**Crystals of space group Fmmm that contain tungsten: longitudinal speed of sound, shear modulus and density**

Calculations with PET-MAD-S 1.6 in UPET gave the longitudinal speed of sound, shear modulus and density listed here for 9 crystals of space group Fmmm that contain tungsten.

| crystal | longitudinal speed of sound (km/s) | shear modulus (GPa) | density (g/cm³) |
|---|---|---|---|
| NbW6 | 4.54 | 110 | 17.486 |
| Nb2W3 | 4.47 | 82 | 14.634 |
| NbW2Mo2 | 4.84 | 94 | 13.293 |
| WMo2 | 5.07 | 107 | 13.103 |
| Nb3W2 | 4.27 | 57 | 12.435 |
| WMo6 | 5.32 | 104 | 11.373 |
| VW2Si4Ge2 | 6.54 | 156 | 9.139 |
| W3Mo2Si10 | 7.13 | 177 | 8.520 |
| W2S3O3 | 6.49 | 60 | 5.648 |

Crystals with a higher density mostly have a lower longitudinal speed of sound. NbW6 and Nb3W2 go against this tendency. The density of NbW6 is higher (17.486 g/cm³ against 12.435 g/cm³), yet its longitudinal speed of sound is higher: 4.54 km/s against 4.27 km/s.